# Crystals of space group P-4m2 compared by mean nearest-neighbour distance, c-axis lattice thermal conductivity at 300 K, formation energy and density

Here are 6 crystals of space group P-4m2, each with its mean nearest-neighbour distance, c-axis lattice thermal conductivity at 300 K, formation energy and density. None of these numbers is measured. They come from PBEsol calculations that I ran in VASP.

```
crystal  mean nearest-neighbour distance (Å)  c-axis lattice thermal conductivity at 300 K (W/(m K))  formation energy (eV/atom)  density (g/cm³)
MgZn3O4                                1.972                                                      27                      -1.786              5.0
B2SbAs                                 2.141                                                     192                       0.232              5.8
Al4AsP3                                2.384                                                      32                      -0.534              2.7
Al3InP4                                2.393                                                      17                      -0.471              3.1
In2AsP                                 2.577                                                      36                      -0.193              5.2
GaInSb2                                2.707                                                      11                      -0.084              5.6
```

The highest formation energy in the table belongs to B2SbAs, at 0.232 eV/atom, and the lowest to MgZn3O4, at -1.786 eV/atom. Crystals with a higher formation energy mostly turn out to have a higher density as well. The tendency does not hold for Al4AsP3 compared with MgZn3O4. Although the formation energy of Al4AsP3 is higher (-0.534 eV/atom against -1.786 eV/atom), its density, 2.7 g/cm³, is lower than the 5.0 g/cm³ of MgZn3O4.